Computed maximum gap near the Fermi level, distance to the site's neighbours and change in volume per atom of point defects in crystals that contain gallium

This entry collects maximum gap near the Fermi level, distance to the site's neighbours and change in volume per atom of 9 point defects in crystals that contain gallium, each obtained with PBE in GPAW 26.7.0.

| crystal | crystal structure | defect | max. gap near the Fermi level (eV) | mean distance to neighbours (Å) | change in volume (%) |
|---|---|---|---|---|---|
| MnGa2S4 | I-4 | 25% Zn | 0.63 | 2.350 | -2.1 |
| Al2Ga3As5 | R3m | Si-doped, cell of 30 atoms | 0.50 | 2.435 | -0.1 |
| Al3Ga4As7 | Cm | Si-doped, cell of 28 atoms | 0.56 | 2.449 | 0.5 |
| Al5GaAs6 | Cm | Ge-doped, cell of 36 atoms | 0.93 | 2.468 | 0.3 |
| GaAlAs2 | C2 | 16.7% Zn | 0.92 | 2.470 | -0.4 |
| GaAs | zinc blende | Al-doped, cell of 32 atoms | 0.24 | 2.484 | -0.1 |
| RbGa3 | I-4m2 | Si-doped, cell of 24 atoms | 0.22 | 2.542 | 0.2 |
| Ga3AlAs4 | Amm2 | Ge-doped, cell of 32 atoms | 0.21 | 2.548 | 1.1 |
| GaAl3As4 | P-4m2 | Sn-doped, cell of 32 atoms | 0.99 | 2.693 | 2.1 |

Among these crystals, the largest change in volume per atom belongs to Sn-doped GaAl3As4 and the smallest change in volume per atom to MnGa2S4 with 25% Zn. As a rule, though not strictly, distances to the site's neighbours and changes in volume per atom rise together in this table. The tendency does not hold for Al-doped GaAs and Si-doped Al3Ga4As7. With a larger distance to the site's neighbours (2.484 Å against 2.449 Å), Al-doped GaAs still has a smaller change in volume per atom (-0.1 % against 0.5 %). The mean change in volume per atom is 0.6 % for the 6 crystals that contain aluminium and -0.7 % for all others.